Volume per atom, Young's modulus and formation energy of crystals that contain mercury

The table below lists volume per atom, Young's modulus and formation energy for 9 crystals that contain mercury, calculated with PET-OMat-S in UPET.

```
crystal             volume per atom (Å³)  Young's modulus (GPa)  formation energy (eV/atom)
NaHgSb (P4/nmm)                     28.7                  17.70                     -0.1703
Cd3Hg3SeS5 (Cm)                     27.2                  44.88                     -0.3872
Ni2HgSn (P-3m1)                     17.5                 105.48                     -0.0541
NaSc3HgSbAs3 (R3m)                  29.1                  32.72                     -0.4637
CdHgS2 (P-4m2)                      26.6                  46.33                     -0.3824
Mg4Hg2SeS5 (P3m1)                   24.9                  45.39                     -0.9857
Ni2HgSn (P6mm)                      17.6                 103.29                     -0.0722
ZnHg4Te3S2 (R3m)                    31.4                  40.37                     -0.1775
Cr12CdHgGe2 (Fm-3)                  12.9                 202.00                      0.2598
```

In general, the volume per atom is smaller where the Young's modulus is higher. ZnHg4Te3S2 and NaHgSb do not follow the tendency. The Young's modulus is 40.37 GPa for ZnHg4Te3S2 and 17.70 GPa for NaHgSb, so higher for ZnHg4Te3S2, while the volume per atom of ZnHg4Te3S2 (31.4 Å³) is larger than that of NaHgSb (28.7 Å³). Of all entries, Cr12CdHgGe2 has the highest Young's modulus (202.00 GPa) and NaHgSb the lowest (17.70 GPa).